# Width of the top valence band, shortest interatomic distance and volume per atom computed for crystals with the zinc-blende structure

This table lists the width of the top valence band, shortest interatomic distance and volume per atom of 13 crystals with the zinc-blende structure, calculated with r2SCAN in the unnamed code.

```
crystal  top valence band width (eV)  shortest distance (Å)  volume per atom (Å³)
BN                               6.7                  1.563                   5.9
BP                               5.7                  1.964                  11.7
BAs                              5.4                  2.071                  13.7
GaN                              3.7                  1.948                  11.4
GaP                              3.5                  2.360                  20.2
BeTe                             3.2                  2.450                  22.6
GaSb                             3.2                  2.655                  28.8
InP                              2.9                  2.558                  25.8
AlP                              2.9                  2.372                  20.6
ZnS                              2.8                  2.334                  19.6
ZnSe                             2.7                  2.453                  22.7
CdSe                             2.1                  2.656                  28.8
CaO                              0.6                  2.257                  17.7
```

As a tendency, the volume per atom is larger for crystals whose shortest interatomic distance is larger.